### Table: density and mean nearest-neighbour distance of crystals that contain tin

Calculations with MACE-MPA-0 in MACE 0.3.16 gave the density and mean nearest-neighbour distance listed here. The table holds 16 crystals that contain tin. The mean atomic mass is not a calculated result. It follows from the formula.

| crystal | structure | density (g/cm³) | mean nearest-neighbour distance (Å) | mean atomic mass (u) |
|---|---|---|---|---|
| ZnSi2SnO7 | C2 | 4.54 | 1.713 | 32 |
| Si7Sn | Amm2 | 2.95 | 2.397 | 39 |
| Si3Sn | P-4m2 | 3.51 | 2.456 | 51 |
| Ba2CaSn3O9 | P4/mmm | 6.33 | 2.231 | 54 |
| HfSnO4 | P2_12_12 | 8.08 | 2.055 | 60 |
| Ge7Sn2C3 | P3m1 | 5.61 | 2.159 | 65 |
| Rb2Sn2O3 | R-3m | 4.27 | 2.396 | 65 |
| Si2Ge3Sn | Cc | 4.56 | 2.449 | 65 |
| Ti12In2TlSn | P-6m2 | 6.45 | 2.915 | 70 |
| Cu3Sn | I4/mmm | 8.91 | 2.721 | 77 |
| LiCdSn | P6_3/mmc | 5.79 | 2.978 | 79 |
| NiCuAgSn | P2_1/m | 9.34 | 2.614 | 87 |
| Cu3Ag3Sn2 | R-3m | 9.14 | 2.694 | 94 |
| Cd4CuAuSn4 | C2 | 8.12 | 2.764 | 118 |
| LaFePtSn2 | I-4m2 | 9.23 | 2.800 | 125 |
| La5Sn3 | P6_3/mcm | 6.44 | 3.302 | 131 |

La5Sn3 has the largest mean nearest-neighbour distance, at 3.302 Å. ZnSi2SnO7 has the smallest, at 1.713 Å. There is a tendency here. A higher mean atomic mass mostly means a larger mean nearest-neighbour distance. The tendency does not hold for Ge7Sn2C3 and Si3Sn. The mean atomic mass is 65 u for Ge7Sn2C3 and 51 u for Si3Sn. The mean nearest-neighbour distance is 2.159 Å for Ge7Sn2C3 and 2.456 Å for Si3Sn, so smaller for Ge7Sn2C3.